This data set contains 10 films that contain silicon. For each, CP2K 2026.2 with PBEsol provides the calculated band gap and ionisation energy. A prior relaxation with PBE provides the crystal structures for these calculations.

```
crystal,crystal structure,film,band gap (eV),ionisation energy (eV)
Si4GeC3(010),Cm,8.1 Å,0.535,4.917
Si4GeSn(100),Imm2,"8.1 Å, H-capped",0.851,4.443
Si2Ge3Sn(11-20),P3m1,"8.2 Å, H-capped",1.066,4.248
SiGeO4(010),Cc,8.9 Å,1.260,6.912
SnSiO4(010),Cmmm,13.0 Å,1.388,7.286
Si2GeN4(010),P2_1/m,6.0 Å,1.515,6.351
Si2SeO3(0001),–,"7 Å, Se at the surface",2.242,6.392
Si2SO3(0001),–,"7 Å, S at the surface",2.702,7.129
MgSiO3(100),C2/m,18.8 Å,4.249,7.734
SiO2(010),Cc,4.4 Å,5.985,8.509
```

SiO2(010) has the highest ionisation energy in the table, at 8.509 eV, and Si2Ge3Sn(11-20) has the lowest, at 4.248 eV. Crystals with a larger band gap mostly have a higher ionisation energy as well.

The tendency does not hold for Si2Ge3Sn(11-20) and Si4GeC3(010). Although Si2Ge3Sn(11-20) has a larger band gap (1.066 eV, against 0.535 eV for Si4GeC3(010)), its ionisation energy of 4.248 eV is lower than the 4.917 eV of Si4GeC3(010). Averaged over the 6 crystals that contain oxygen, the ionisation energy comes to 7.327 eV. The other crystals give a mean of 4.990 eV.